For 12 crystals of space group R3m we ran r2SCAN calculations in the unnamed plane-wave code. The table shows the resulting band gap and mean nearest-neighbour distance. Unlike the other columns, the mean atomic mass is taken from the formula and not from the calculations.

| crystal | band gap (eV) | mean atomic mass (u) | mean nearest-neighbour distance (Å) |
|---|---|---|---|
| RbYbSeS | 0.00 | 92.39 | 2.92 |
| ZrSnTe3 | 0.00 | 118.55 | 2.89 |
| AlCdBiTe | 0.38 | 118.99 | 2.74 |
| In5AsP4 | 0.71 | 77.29 | 2.56 |
| Na3TaSe3S | 3.13 | 64.86 | 2.53 |
| Ge11Sn3 | 0.00 | 82.50 | 2.51 |
| AlSbAsP | 0.00 | 63.66 | 2.50 |
| In5As2P2N | 0.00 | 79.99 | 2.46 |
| ZnAlPS | 2.56 | 38.85 | 2.32 |
| AlSbAsN | 0.32 | 59.42 | 2.17 |
| Ta2Mo2C3 | 0.00 | 84.26 | 2.15 |
| BaSrTi2O6 | 2.63 | 41.67 | 2.05 |

Among these crystals, RbYbSeS has the largest mean nearest-neighbour distance (2.92 Å) and BaSrTi2O6 the smallest (2.05 Å). Crystals with a higher mean atomic mass tend to have a larger mean nearest-neighbour distance as well, though not in every case. An example that breaks the pattern: Ta2Mo2C3 (mean atomic mass 84.26 u, mean nearest-neighbour distance 2.15 Å) and Na3TaSe3S (mean atomic mass 64.86 u, mean nearest-neighbour distance 2.53 Å). Although the mean atomic mass of Ta2Mo2C3 is higher, its mean nearest-neighbour distance is smaller. Another exception is AlCdBiTe: it has a higher mean atomic mass than RbYbSeS (118.99 u versus 92.39 u), but its mean nearest-neighbour distance is smaller (2.74 Å versus 2.92 Å).